### Calculated volume per atom, minimum direct gap and effective hole mass of crystals of three elements

Below you will find 11 crystals of three elements. Their volume per atom, minimum direct gap and effective hole mass were computed with r2SCAN in VASP.

```json
[
  {"crystal": "Al2AsP", "structure": "P-4m2", "volume per atom (Å³)": 21.6, "minimum direct gap (eV)": 1.807, "hole mass (mₑ)": 0.3},
  {"crystal": "Al5Sb3As2", "structure": "R3m", "volume per atom (Å³)": 26.8, "minimum direct gap (eV)": 0.819, "hole mass (mₑ)": 0.2},
  {"crystal": "InBO3", "structure": "R-3c", "volume per atom (Å³)": 10.5, "minimum direct gap (eV)": 4.023, "hole mass (mₑ)": 1.6},
  {"crystal": "Sc2ZnO4", "structure": "R3m", "volume per atom (Å³)": 12.3, "minimum direct gap (eV)": 3.541, "hole mass (mₑ)": 1.1},
  {"crystal": "Ca3BiCl3", "structure": "Pm-3m", "volume per atom (Å³)": 30.9, "minimum direct gap (eV)": 2.162, "hole mass (mₑ)": 0.4},
  {"crystal": "Si3Ge3N8", "structure": "Imm2", "volume per atom (Å³)": 9.1, "minimum direct gap (eV)": 2.693, "hole mass (mₑ)": 0.8},
  {"crystal": "TiGeO4", "structure": "P2_1/c", "volume per atom (Å³)": 9.9, "minimum direct gap (eV)": 1.949, "hole mass (mₑ)": 1.7},
  {"crystal": "TiCoSb", "structure": "half-Heusler", "volume per atom (Å³)": 16.7, "minimum direct gap (eV)": 1.913, "hole mass (mₑ)": 0.7},
  {"crystal": "Cd6SeS5", "structure": "P3m1", "volume per atom (Å³)": 26.0, "minimum direct gap (eV)": 1.256, "hole mass (mₑ)": 0.4},
  {"crystal": "Si6Ge5Sn", "structure": "P3m1", "volume per atom (Å³)": 22.4, "minimum direct gap (eV)": 0.434, "hole mass (mₑ)": 0.2},
  {"crystal": "Zn3BeTe4", "structure": "R3m", "volume per atom (Å³)": 27.1, "minimum direct gap (eV)": 2.141, "hole mass (mₑ)": 0.3}
]
```

Among these crystals, Ca3BiCl3 has the largest volume per atom (30.9 Å³) and Si3Ge3N8 the smallest (9.1 Å³). On the whole, a larger volume per atom goes with a smaller effective hole mass in this table. Expect some exceptions. An example that breaks the pattern: Ca3BiCl3 (volume per atom 30.9 Å³, effective hole mass 0.4 mₑ) and Si6Ge5Sn (volume per atom 22.4 Å³, effective hole mass 0.2 mₑ). Although the volume per atom of Ca3BiCl3 is larger, its effective hole mass is larger. Likewise, InBO3 and Si3Ge3N8 do not follow the pattern. Although the volume per atom of InBO3 (10.5 Å³) is larger than that of Si3Ge3N8 (9.1 Å³), the effective hole mass of InBO3 (1.6 mₑ) is larger than that of Si3Ge3N8 (0.8 mₑ). Crystals that contain oxygen (3 of them) have a mean volume per atom of 10.9 Å³, whereas the other crystals average 22.6 Å³.